Table of maximum gap near the Fermi level, distance to the site's neighbours and change in volume per atom for point defects in crystals that contain lead

Calculations with rev-vdW-DF2 in VASP 6.6.1 provided the maximum gap near the Fermi level, distance to the site's neighbours and change in volume per atom of the 16 point defects in crystals that contain lead in the table.

| crystal | crystal structure | defect | max. gap near the Fermi level (eV) | mean distance to neighbours (Å) | change in volume (%) |
|---|---|---|---|---|---|
| Pb4Se3S | Pmm2 | 16.7% I | 0.336 | 3.2254 | 3.823 |
| SnPbTe2 | Amm2 | Al-doped, cell of 24 atoms | 0.302 | 2.8274 | -1.238 |
| PbSe | Cmcm | Sb-doped, cell of 24 atoms | 0.391 | 3.1673 | 0.934 |
| ZnPbS2 | R3m | As-doped, cell of 28 atoms | 0.426 | 2.4783 | 0.568 |
| SnPb3O4 | P4mm | Ag-doped, cell of 32 atoms | 1.141 | 2.3945 | -0.923 |
| PbS | P6_3mc | Cl-doped, cell of 36 atoms | 0.273 | 3.1475 | -0.051 |
| PbSb2Te4 | R-3m | Cl-doped, cell of 28 atoms | 0.247 | 2.9544 | -0.049 |
| GePbPBr | Pmn2_1 | 12.5% Al | 0.268 | 2.3969 | -0.398 |
| SnPbO2 | Imma | 25% Al | 0.869 | 1.8537 | -3.075 |
| HgPbS2 | R3m | 12.5% As | 0.333 | 2.6319 | 1.094 |
| ZnPb2O3 | P4mm | 25% In | 0.835 | 2.2367 | -1.099 |
| CdPbSeS | P3m1 | Bi-doped, cell of 36 atoms | 0.767 | 2.8876 | 1.459 |
| PbO | P4/nmm | 25% Ag | 0.583 | 2.1360 | -4.539 |
| MgPb3O4 | P4mm | Sb-doped, cell of 32 atoms | 1.633 | 2.0905 | -3.014 |
| Sn2PbO3 | P4/nmm | Bi-doped, cell of 24 atoms | 0.240 | 2.2842 | -2.887 |
| PbHClO | Pnma | Sb-doped, cell of 32 atoms | 2.215 | 2.2148 | 0.405 |

The largest distance to the site's neighbours in the table is found for Pb4Se3S with 16.7% I, with 3.2254 Å. The smallest distance to the site's neighbours is that of SnPbO2 with 25% Al, with 1.8537 Å. With some exceptions, the crystals with a larger change in volume per atom are also those with a larger distance to the site's neighbours. Although the change in volume per atom of Sb-doped PbHClO (0.405 %) is larger than that of Al-doped SnPbTe2 (-1.238 %), the distance to the site's neighbours of Sb-doped PbHClO (2.2148 Å) is smaller than that of Al-doped SnPbTe2 (2.8274 Å). Grouping the table by whether the crystals contain oxygen gives a mean distance to the site's neighbours of 2.1729 Å for those 7 crystals and 2.8574 Å for the others.